For 6 crystals of two elements, I ran SevenNet-l3i5 calculations in SevenNet 0.13.0 and collected the density, formation energy and mean nearest-neighbour distance in the table below. The mean atomic mass column needs no calculation, since it is fixed by the formula.

| crystal | structure | density (g/cm³) | formation energy (eV/atom) | mean atomic mass (u) | mean nearest-neighbour distance (Å) |
|---|---|---|---|---|---|
| SbO2 | rutile | 6.114 | -1.20 | 51.25 | 2.1542 |
| AlNi2 | P-3m1 | 6.926 | -0.52 | 48.12 | 2.4227 |
| Nb2As3 | C2/m | 7.094 | -0.51 | 82.12 | 2.5971 |
| TaAl | P4/mmm | 10.301 | -0.28 | 103.97 | 2.8690 |
| Si5Ge3 | Pm | 3.457 | 0.01 | 44.79 | 2.3854 |
| Ge7C | P-43m | 5.145 | 0.28 | 65.05 | 2.2359 |

There is a tendency for the mean nearest-neighbour distance to be larger where the density is higher. The trend breaks for SbO2 and Si5Ge3. Although SbO2 has the higher density of the two (6.114 g/cm³ and 3.457 g/cm³), its mean nearest-neighbour distance is smaller, at 2.1542 Å against 2.3854 Å. TaAl has the largest mean nearest-neighbour distance in the table at 2.8690 Å, and SbO2 the smallest mean nearest-neighbour distance at 2.1542 Å.